## Results for crystals that contain rhenium: Fermi velocity and density of states near the Fermi level

Entries: 6 crystals that contain rhenium. Columns: Fermi velocity and density of states near the Fermi level, as calculated with SCAN in GPAW 26.7.0. Geometries come from an earlier relaxation with PBEsol. Mean atomic mass comes from the formula alone, not from the calculations.

| crystal | mean Fermi velocity (×10⁵ m/s) | DOS within 0.2 eV of the Fermi level (states/eV per atom) | mean atomic mass (u) |
|---|---|---|---|
| Re3Mo (Pmm2) | 4.289 | 0.975 | 164 |
| Re3Mo (P-6m2) | 4.274 | 0.943 | 164 |
| Re2Pb (I4/mmm) | 4.778 | 0.642 | 193 |
| AlRe2 (I4/mmm) | 4.800 | 0.458 | 133 |
| Re2Si (I4/mmm) | 6.942 | 0.375 | 134 |
| ZnRe2 (I4/mmm) | 5.300 | 0.355 | 146 |

Crystals with a higher Fermi velocity mostly have a lower density of states near the Fermi level. Re3Mo (Pmm2) and Re3Mo (P-6m2) run against this: Re3Mo (Pmm2) has the higher Fermi velocity (4.289 ×10⁵ m/s against 4.274 ×10⁵ m/s), yet its density of states near the Fermi level is higher, 0.975 states/eV per atom against 0.943 states/eV per atom. Re3Mo (Pmm2) has the highest density of states near the Fermi level (0.975 states/eV per atom), ZnRe2 the lowest (0.355 states/eV per atom).